Using GPAW at the PBE level, we have calculated the band gap, density of states near the Fermi level and mean nearest-neighbour distance of 14 films that contain phosphorus, and the table below sets them side by side.

```
crystal,crystal structure,film,band gap (eV),DOS within 0.2 eV of the Fermi level (states/eV per atom),mean nearest-neighbour distance (Å)
NbPS(001),Immm,6.0 Å,0.00,0.48,2.452
InP(001),rock salt,8.3 Å,0.00,0.59,2.726
KMnP(100),P4/nmm,9.5 Å,0.00,0.59,2.589
Nb2BP(11-20),P6_3/mmc,6.7 Å,0.00,0.60,2.280
NbVP2(010),Imm2,6.6 Å,0.00,0.65,2.430
Ta2AsP(010),Imm2,8.5 Å,0.00,0.67,2.537
MnP(100),–,"8 Å, P at the surface",0.00,0.68,2.294
HfMoP2(010),Imm2,5.1 Å,0.00,0.71,2.449
Cr3SbP2(001),–,"9 Å, Sb at the surface",0.00,0.77,2.373
Mn3BP2(001),–,"9 Å, B at the surface",0.00,0.77,2.167
MoP(11-20),WC type,9.7 Å,0.00,0.91,2.428
TaNbP2(100),Imm2,5.0 Å,0.00,0.95,2.460
Ti2PBr(11-20),P-6m2,5.1 Å,0.00,0.98,2.467
TaNbAsP(010),Imm2,5.2 Å,0.00,0.99,2.507
```

The mean nearest-neighbour distance does not appear to follow the density of states near the Fermi level in any clear way across this table. In the table, InP(001) has the largest mean nearest-neighbour distance and Mn3BP2(001) the smallest, with values of 2.726 Å and 2.167 Å respectively.